### Computed mean nearest-neighbour distance and surface energy for films that contain carbon

Using PBEsol as implemented in VASP 6.6.1, we obtain the mean nearest-neighbour distance and surface energy of 11 films that contain carbon, shown in the table.

| crystal | crystal structure | film | mean nearest-neighbour distance (Å) | surface energy (J/m²) |
|---|---|---|---|---|
| In2CS(11-20) | R3m | 5.7 Å | 2.2353 | 0.94 |
| Nb2CS(11-20) | P6_3/mmc | 6.5 Å | 2.2254 | 2.23 |
| HfTaNbC3(010) | Imm2 | 9.0 Å | 2.1600 | 1.75 |
| Hf2TiC2O(110) | I4/mmm | 4.5 Å | 2.1446 | 1.72 |
| W2C(001) | Pbcn | 7.8 Å | 2.0756 | 3.75 |
| HfTiC2(10-10) | R-3m | 4.6 Å | 2.0720 | 4.31 |
| TiNbCN(11-20) | R3m | 7.7 Å | 2.0608 | 3.20 |
| Nb2Cr2CN(110) | P4mm | 8.6 Å | 2.0149 | 2.15 |
| VC(001) | rock salt | 6.2 Å | 1.9970 | 1.52 |
| PrNi2B2C(100) | I4/mmm | 3.6 Å | 1.8035 | 2.18 |
| GdC2(110) | I4/mmm | 7.8 Å | 1.6892 | 0.72 |

Of all crystals listed, HfTiC2(10-10) shows the highest surface energy, at 4.31 J/m², while GdC2(110) shows the lowest, at 0.72 J/m². The surface energy and the mean nearest-neighbour distance show no clear relation in this table. For the 3 crystals that contain titanium, we find a mean surface energy of 3.08 J/m². The remaining crystals average 1.91 J/m².